In this experiment the lattice parameter b and formation energy of 12 crystals of space group Pm were computed with PBE+D3, and CP2K was used for all runs. The table collects the results.

```
crystal	b (Å)	formation energy (eV/atom)
Al3GaAs2P2	3.959	-0.5271
Zn2Hg2SeS3	4.003	-0.4890
Bi4Sb4Te3Se3S6	4.118	-0.2547
Al2Ga2Sb2AsP	4.172	-0.2688
AlIn5Sb4N2	4.174	0.0755
Al2Ga2Sb3P	4.246	-0.1958
Al3Ga3Sb4As2	4.282	-0.2267
AlGa2InSb2As2	4.285	-0.2465
SiGeSn2	4.333	0.1074
Bi3SbTe6	4.420	-0.2288
AlIn7Sb7As	4.604	-0.1286
CuAg5Sn2	4.763	-0.0024
```

No crystal here exceeds SiGeSn2 in formation energy, which reaches 0.1074 eV/atom, and none falls below Al3GaAs2P2, which comes to -0.5271 eV/atom. As a rule, where the lattice parameter b is larger, the formation energy is higher too.

The tendency does not hold for Bi3SbTe6 compared with AlIn5Sb4N2. With 4.420 Å its lattice parameter b is larger than the 4.174 Å of AlIn5Sb4N2, while its formation energy of -0.2288 eV/atom is lower than 0.0755 eV/atom. A mean formation energy of -0.3306 eV/atom is found for the 3 crystals that contain phosphorus, compared with -0.1549 eV/atom for all others.